The table below lists the longitudinal speed of sound and maximum zone-centre phonon frequency without LO shift of 10 crystals of four elements, all calculated with MACE-MPA-0 in MACE 0.3.16.

| crystal | structure | longitudinal speed of sound (km/s) | max. phonon at Γ, no LO shift (cm⁻¹) |
|---|---|---|---|
| Hf2TiTaO8 | P2 | 5.42 | 712 |
| ZrNi3Si3Ge | Pm | 5.66 | 395 |
| CrFeCoNi | Pmm2 | 5.92 | 238 |
| KYHf2O6 | Fm-3m | 6.35 | 861 |
| HfTi2NbO8 | Imm2 | 6.74 | 676 |
| Zn3Al2SnO8 | Cm | 6.78 | 647 |
| B3SbAsP | P3m1 | 6.84 | 585 |
| VCoNiSi6 | I4mm | 6.96 | 386 |
| LuYAl2O6 | P4/mmm | 7.42 | 807 |
| YSc3AlN5 | R3m | 8.92 | 649 |

The highest maximum zone-centre phonon frequency without LO shift in the table belongs to KYHf2O6 (861 cm⁻¹), the lowest to CrFeCoNi (238 cm⁻¹). If one sorts the table by longitudinal speed of sound, the maximum zone-centre phonon frequency without LO shift shows no clear pattern along the list. It is useful to split the table. The 3 crystals that contain nickel average 340 cm⁻¹ in maximum zone-centre phonon frequency without LO shift, while the others average 705 cm⁻¹.

These calculations do not tell us whether every crystal listed can be made. Some of them have so far existed only on paper.